The table we put together listed the electron affinity, energy above the bulk, ionisation energy and band gap of 15 sheets that contain sulfur, all calculated with r2SCAN+D3(BJ) in the unnamed plane-wave code.

```
crystal,form,electron affinity (eV),energy above the bulk (J/m²),ionisation energy (eV),band gap (eV)
GaS,3 layers,3.818,0.273,6.0,2.182
Au2SO4,single layer,3.870,0.331,6.0,2.110
WS2,single layer,3.960,0.451,5.9,1.968
InSbS,2 layers,3.652,0.318,5.5,1.811
SiS2,2 layers,4.981,0.343,6.7,1.754
Nb2SeS3Br4,single layer,4.159,0.258,5.8,1.691
Cu2WS4,4 layers,4.280,0.351,5.9,1.592
V2Pd3S8,3 layers,5.493,0.487,6.8,1.318
Zr2Hf3SeS9,2 layers,5.210,0.345,6.5,1.302
SbS2,4 layers,3.725,0.539,4.9,1.202
ZrHf2TiS8,3 layers,5.647,0.372,6.6,0.907
ZrHf2Te2S4,2 layers,5.066,0.300,5.8,0.718
ZrSnS4,single layer,6.258,0.300,6.9,0.660
Hf2TiSe4S2,2 layers,5.424,0.377,5.8,0.425
Hf3SnSe2S6,single layer,6.237,0.303,6.6,0.330
```

- Looking down the ionisation energy column, ZrSnS4 came out on top with 6.9 eV, while SbS2 was at the other end with 4.9 eV.
- As a tendency rather than a strict rule, the crystals with the higher ionisation energies also had the larger electron affinities.
- GaS and ZrHf2Te2S4 were among the cases that broke the trend. With 6.0 eV, GaS had an ionisation energy that was higher than the 5.8 eV of ZrHf2Te2S4, and still its electron affinity of 3.818 eV was smaller than the 5.066 eV of ZrHf2Te2S4.